This table covers 10 films with (001) faces. Its columns give the mean nearest-neighbour distance and surface energy, computed with SevenNet-0 using SevenNet.

<table>
<tr><th>crystal</th><th>crystal structure</th><th>film</th><th>mean nearest-neighbour distance (Å)</th><th>surface energy (J/m²)</th></tr>
<tr><td>TiNiSi(001)</td><td>Pnma</td><td>10.5 Å</td><td>2.39</td><td>2.044</td></tr>
<tr><td>Fe2NiPt3(001)</td><td>P2/m</td><td>6.6 Å</td><td>2.60</td><td>1.527</td></tr>
<tr><td>ZrN(001)</td><td>rock salt</td><td>13.7 Å</td><td>2.22</td><td>1.056</td></tr>
<tr><td>HfTiO4(001)</td><td>P2/c</td><td>5.1 Å</td><td>1.93</td><td>1.022</td></tr>
<tr><td>HfN(001)</td><td>rock salt</td><td>20.4 Å</td><td>2.21</td><td>1.022</td></tr>
<tr><td>Al(001)</td><td>fcc</td><td>10.1 Å</td><td>2.85</td><td>0.718</td></tr>
<tr><td>PtSi(001)</td><td>Pnma</td><td>5.9 Å</td><td>2.46</td><td>0.693</td></tr>
<tr><td>SrSi(001)</td><td>Cmcm</td><td>6.1 Å</td><td>2.83</td><td>0.569</td></tr>
<tr><td>ScBi(001)</td><td>rock salt</td><td>12.0 Å</td><td>2.98</td><td>0.473</td></tr>
<tr><td>In(001)</td><td>bcc</td><td>17.2 Å</td><td>3.26</td><td>0.287</td></tr>
</table>

TiNiSi(001) has the highest surface energy here, 2.044 J/m². In(001) has the lowest, 0.287 J/m². Put the mean nearest-neighbour distance next to the surface energy. Where the mean nearest-neighbour distance is larger, the surface energy is mostly lower. Not every pair follows this. For TiNiSi(001), the mean nearest-neighbour distance is 2.39 Å, above the 1.93 Å of HfTiO4(001). But the surface energy of TiNiSi(001) is 2.044 J/m², which is higher than the 1.022 J/m² of HfTiO4(001).